Calculated maximum gap near the Fermi level, distance to the site's neighbours and change in volume per atom for zinc-doped crystals

This memo reports maximum gap near the Fermi level, distance to the site's neighbours and change in volume per atom for 18 zinc-doped crystals. All values come from PBEsol calculations in VASP.

```
crystal	crystal structure	defect	max. gap near the Fermi level (eV)	mean distance to neighbours (Å)	change in volume (%)
CuInS2	P6_3/mmc	Zn-doped, cell of 32 atoms	0.8	2.52	-1.83
Al2CdSe4	I4_1/amd	Zn-doped, cell of 28 atoms	1.4	2.47	-1.78
Cd4Se3S	R3m	Zn-doped, cell of 32 atoms	0.5	2.43	-1.43
AlIn2P3	I-4m2	Zn-doped, cell of 30 atoms	1.3	2.36	-1.75
AlP	zinc blende	Zn-doped, cell of 32 atoms	1.4	2.35	-0.27
Ag2S	Cmcm	Zn-doped, cell of 24 atoms	0.3	2.35	-2.96
GaInP2	R3m	Zn-doped, cell of 32 atoms	0.8	2.34	-1.91
InPS4	I-4	Zn-doped, cell of 30 atoms	2.3	2.34	-2.12
Al3Ga2P4N	Cm	Zn-doped, cell of 30 atoms	0.8	2.31	-0.38
Al3BAs2P2	P3m1	Zn-doped, cell of 32 atoms	0.3	2.30	2.42
BP	zinc blende	Zn-doped, cell of 54 atoms	0.8	2.17	2.11
AlInO3	R32	Zn-doped, cell of 40 atoms	2.6	2.17	-1.17
NaGaSi2O6	C2/c	Zn-doped, cell of 40 atoms	4.3	2.06	0.95
AlGaInN3	P3m1	Zn-doped, cell of 24 atoms	1.0	2.04	0.07
SiC	wurtzite	Zn-doped, cell of 36 atoms	1.9	2.04	1.13
CrF3	R-3c	Zn-doped, cell of 32 atoms	1.0	2.00	0.78
MgAlGaO4	Imma	Zn-doped, cell of 28 atoms	3.7	1.96	-0.10
BN	zinc blende	Zn-doped, cell of 54 atoms	3.8	1.81	3.01
```

In general, where the distance to the site's neighbours is larger, the change in volume per atom is smaller. Zn-doped Al3BAs2P2 and Zn-doped MgAlGaO4 go the other way. Zn-doped Al3BAs2P2 has the larger distance to the site's neighbours, 2.30 Å against 1.96 Å, and still its change in volume per atom is larger, 2.42 % against −0.10 %. Splitting the table, the 4 crystals that contain sulfur give a mean distance to the site's neighbours of 2.41 Å, the remaining ones 2.17 Å. At 2.52 Å, the distance to the site's neighbours of Zn-doped CuInS2 is the largest in the set. Zn-doped BN has the smallest, 1.81 Å. Zn-doped Al3Ga2P4N and Zn-doped Al3BAs2P2 agree closely in distance to the site's neighbours at 2.31 Å and 2.30 Å, but their changes in volume per atom of −0.38 % and 2.42 % are clearly apart.